A worked example: density of states near the Fermi level, density and mean nearest-neighbour distance in crystals that contain ruthenium

Here we look at 11 crystals that contain ruthenium. For each one, the density of states near the Fermi level, density and mean nearest-neighbour distance were computed with PBE, using SIESTA 5.4.2, and the results are collected in the table.

| crystal | DOS within 0.2 eV of the Fermi level (states/eV per atom) | density (g/cm³) | mean nearest-neighbour distance (Å) |
|---|---|---|---|
| Ni3PtRu4 (P4/mmm) | 1.544 | 12.37 | 2.598 |
| Ru3W2 (I4/mmm) | 0.940 | 14.97 | 2.709 |
| HgRuP2 (R3m) | 0.802 | 7.06 | 2.318 |
| Ru4Si3Ge (Pm) | 0.710 | 8.25 | 2.468 |
| NaLaRu2O6 (I-42m) | 0.692 | 6.37 | 2.088 |
| BaSrRu2O6 (Amm2) | 0.680 | 6.69 | 2.137 |
| VRuO4 (Cmmm) | 0.633 | 5.84 | 1.919 |
| CoRuSi2 (P2_1) | 0.421 | 7.28 | 2.352 |
| Al2Ru (P4/mmm) | 0.370 | 5.01 | 2.557 |
| ZrRu (CsCl type) | 0.317 | 9.09 | 2.836 |
| Sr2ZrRuO6 (C2/m) | 0.270 | 5.77 | 2.129 |

Scanning the density column, you will find the largest value for Ru3W2, at 14.97 g/cm³, and the smallest for Al2Ru, at 5.01 g/cm³. In this table, density and mean nearest-neighbour distance tend to move in the same direction, with a higher density in most cases pairing with a larger mean nearest-neighbour distance. BaSrRu2O6 and Al2Ru run against this tendency. BaSrRu2O6 has the higher density of the two (6.69 g/cm³ and 5.01 g/cm³), while its mean nearest-neighbour distance is smaller (2.137 Å and 2.557 Å). Averaged over the 4 crystals that contain oxygen, the density is 6.17 g/cm³, compared with 9.15 g/cm³ for the remaining crystals.

Calculations like these do not tell us whether all of these crystals can actually be made. Some of them exist only on paper.